Calculations with AM05 in Quantum ESPRESSO 7.5 were carried out for 13 crystals of space group P-6m2, and the resulting formation energy, density of states near the Fermi level and volume per atom are collected in the table.

\begin{tabular}{lrrr}
\hline
crystal & formation energy (eV/atom) & DOS within 0.2 eV of the Fermi level (states/eV per atom) & volume per atom (Å³) \\
\hline
TaNb3N4 & -1.23 & 0.2 & 10.409 \\
Nb3MoN4 & -0.98 & 0.3 & 10.255 \\
NbVC2 & -0.32 & 0.6 & 11.711 \\
Au2PdSn & 0.02 & 0.5 & 20.232 \\
ZrVC2 & -0.29 & 0.3 & 12.718 \\
NbVN2 & -1.22 & 0.2 & 9.520 \\
Al2CuAg & -0.09 & 0.2 & 14.694 \\
AgAu2Sn & 0.02 & 0.5 & 21.199 \\
TiNbN2 & -1.39 & 0.6 & 10.075 \\
NbRuN2 & -0.12 & 0.9 & 10.265 \\
TiAl2Ag & -0.24 & 0.5 & 16.033 \\
Nb3VN4 & -1.19 & 0.3 & 9.913 \\
Au2SnBi & -0.10 & 0.4 & 23.978 \\
\hline
\end{tabular}

The smallest volume per atom is obtained for NbVN2 (9.520 Å³) and the largest volume per atom for Au2SnBi (23.978 Å³). On the whole, volume per atom increases along with formation energy: where the formation energy is higher, the volume per atom is usually larger too. An exception is found for Nb3MoN4 and TaNb3N4: Nb3MoN4 has the higher formation energy of the two (−0.98 eV/atom against −1.23 eV/atom), yet its volume per atom is smaller (10.255 Å³ against 10.409 Å³). The 3 crystals that contain tin have a mean volume per atom of 21.803 Å³. For the remaining crystals it is 11.559 Å³.